I calculated Fermi velocity and density of states near the Fermi level for 16 crystals of two elements with PBE, using FLEUR. The results are collected in the table below. The mean atomic mass is not a result of the calculations. It follows directly from the formula.

\begin{tabular}{lrrr}
\hline
crystal & mean Fermi velocity (×10⁵ m/s) & DOS within 0.2 eV of the Fermi level (states/eV per atom) & mean atomic mass (u) \\
\hline
CoN (zinc blende) & 4.87 & 0.745 & 36 \\
ZrNi (Cmcm) & 3.07 & 0.700 & 75 \\
CdHg2 (I4/mmm) & 10.82 & 0.307 & 171 \\
NbAs (WC type) & 3.30 & 0.203 & 84 \\
FeCo (Cmme) & 2.84 & 1.026 & 57 \\
MoB2 (P6/mmm) & 6.40 & 0.498 & 39 \\
InSi (I-4m2) & 9.97 & 0.507 & 71 \\
TiW (P2\_1/m) & 3.23 & 1.221 & 116 \\
PtW3 (Cu3Au type) & 6.08 & 0.767 & 187 \\
NiSi2 (I4/mmm) & 6.21 & 0.551 & 38 \\
FeSi2 (fluorite) & 4.05 & 0.889 & 37 \\
MgZn (Pmmn) & 10.06 & 0.308 & 45 \\
AlCu (P4/nmm) & 8.87 & 0.371 & 45 \\
LiAu (R-3m) & 9.85 & 0.301 & 102 \\
Ag2Au (CdI2 type) & 12.82 & 0.276 & 138 \\
Li2Ag (R3m) & 8.78 & 0.365 & 41 \\
\hline
\end{tabular}

The Fermi velocity and the density of states near the Fermi level tend to move in opposite directions: a higher Fermi velocity usually comes with a lower density of states near the Fermi level. InSi and NbAs are an exception. InSi has the higher Fermi velocity (9.97 ×10⁵ m/s against 3.30 ×10⁵ m/s). Yet its density of states near the Fermi level is higher, at 0.507 states/eV per atom against 0.203 states/eV per atom. The highest Fermi velocity in the table belongs to Ag2Au (12.82 ×10⁵ m/s), the lowest to FeCo (2.84 ×10⁵ m/s).